## Results for crystals of two elements: Debye temperature, bulk modulus and Poisson's ratio

For 9 crystals of two elements, the Debye temperature, bulk modulus and Poisson's ratio were calculated with MACE-MPA-0, using MACE 0.3.16, and are collected in the table. Unlike the other columns, the mean atomic mass follows from the formula alone.

| crystal | elastic Debye temperature (K) | mean atomic mass (u) | bulk modulus (GPa) | Poisson's ratio |
|---|---|---|---|---|
| NbW3 (P4/mmm) | 366.82 | 161.11 | 329.15 | 0.3292 |
| CuPt (P4/mmm) | 279.67 | 129.31 | 171.36 | 0.3371 |
| NiIr (Fd-3m) | 411.26 | 125.46 | 290.50 | 0.2981 |
| NbRu (P4/mmm) | 320.98 | 96.99 | 203.21 | 0.3688 |
| NiTc3 (Cu3Au type) | 462.30 | 87.42 | 310.47 | 0.3316 |
| PdAs2 (C2/c) | 278.21 | 85.42 | 81.15 | 0.3054 |
| Co6Pd (C2/m) | 466.08 | 65.72 | 190.53 | 0.2865 |
| CaGe2 (I4/mmm) | 202.65 | 61.78 | 53.13 | 0.3851 |
| LaSi6 (P4/nbm) | 327.89 | 43.92 | 98.46 | 0.3769 |

The Debye temperature is highest for Co6Pd and lowest for CaGe2, with values of 466.08 K and 202.65 K respectively. Crystals with a higher bulk modulus mostly have a higher Debye temperature as well. An exception is seen for NbW3 and Co6Pd: NbW3 has the higher bulk modulus of the two (329.15 GPa against 190.53 GPa), yet its Debye temperature is lower (366.82 K against 466.08 K).